Outward shift of the neighbours and defect formation energy across a set of point defects in crystals that contain tantalum

The table lists 11 point defects in crystals that contain tantalum together with their outward shift of the neighbours and defect formation energy, as calculated with r2SCAN in VASP 6.6.1.

| crystal | crystal structure | defect | mean outward shift of neighbours (Å) | defect formation energy (eV) |
|---|---|---|---|---|
| TaVN2 | P-6 | V vacancy (site 3 of 3), cell of 35 atoms | 0.094 | 4.04 |
| Ta4GaSe8 | F-43m | Se vacancy (4-fold site), cell of 25 atoms | -0.059 | 2.94 |
| TaN | WC type | N vacancy, cell of 35 atoms | 0.010 | 2.64 |
| TiTaCN | R3m | N vacancy, cell of 27 atoms | 0.046 | 2.41 |
| TaC | NiAs type | C vacancy, cell of 35 atoms | 0.068 | 1.56 |
| TaSi2 | P6_222 | Si vacancy, cell of 26 atoms | -0.032 | 1.44 |
| Ti2Ta2NbVC6 | Amm2 | C vacancy (site 5 of 6), cell of 23 atoms | 0.122 | 0.76 |
| TaMoN2 | P-3m1 | Mo vacancy, cell of 35 atoms | 0.074 | 0.68 |
| TaVC | P3m1 | V-on-Ta antisite, cell of 27 atoms | -0.028 | 0.23 |
| TaW2C3 | P-6m2 | Ta-on-W antisite, cell of 24 atoms | 0.032 | 0.01 |
| TaNbC2 | R-3m | Ta-on-Nb antisite, cell of 32 atoms | -0.014 | -0.05 |

The outward shift of the neighbours is largest for the C vacancy in Ti2Ta2NbVC6 and smallest for the Se vacancy in Ta4GaSe8, with values of 0.122 Å and -0.059 Å. Across these crystals, the defect formation energy does not follow the outward shift of the neighbours in any obvious direction. We treat the defects as neutral, with energies given for exchange of atoms with the pure elements.